Calculated volume per atom, lattice thermal conductivity at 300 K and density of crystals of space group R-3m that contain oxygen

What follows is a table of volume per atom, lattice thermal conductivity at 300 K and density for 9 crystals of space group R-3m that contain oxygen, computed with UPET at the PET-MAD-S 1.6 level. The mean atomic mass is included for reference and comes from the formula, not from the calculations.

```
crystal    volume per atom (Å³)  lattice thermal conductivity at 300 K (W/(m K))  mean atomic mass (u)  density (g/cm³)
Ba2AuClO2                26.190                                                3                  89.8            5.697
KTlO2                    15.724                                                5                  68.9            7.273
KLaO2                    18.533                                                5                  52.5            4.704
NaTlO2                   13.380                                                6                  64.8            8.047
YOF                      13.167                                                7                  41.3            5.208
KYO2                     16.125                                                7                  40.0            4.119
KScO2                    13.680                                               10                  29.0            3.522
InCuO2                   13.653                                               19                  52.6            6.396
LiCoO2                    7.994                                               24                  24.5            5.082
```

The density ranges from 3.522 g/cm³ for KScO2 up to 8.047 g/cm³ for NaTlO2. Looking at the density and the mean atomic mass side by side, the two tend to increase together: a higher density mostly comes with a higher mean atomic mass.

Set against Ba2AuClO2, NaTlO2 breaks the pattern: with 8.047 g/cm³ its density is higher than the 5.697 g/cm³ of Ba2AuClO2, but with 64.8 u its mean atomic mass is lower than the 89.8 u of Ba2AuClO2. Although the atoms of Ba2AuClO2 are heavier on average than those of NaTlO2, Ba2AuClO2 has the lower density. Density is the mean atomic mass divided by the volume per atom, and the volume per atom of Ba2AuClO2, 26.190 Å³, is larger than the 13.380 Å³ of NaTlO2, which is enough to explain the result. The density increases throughout the series KScO2 3.522 g/cm³, KYO2 4.119 g/cm³, KLaO2 4.704 g/cm³, in which only one element changes, going down its group.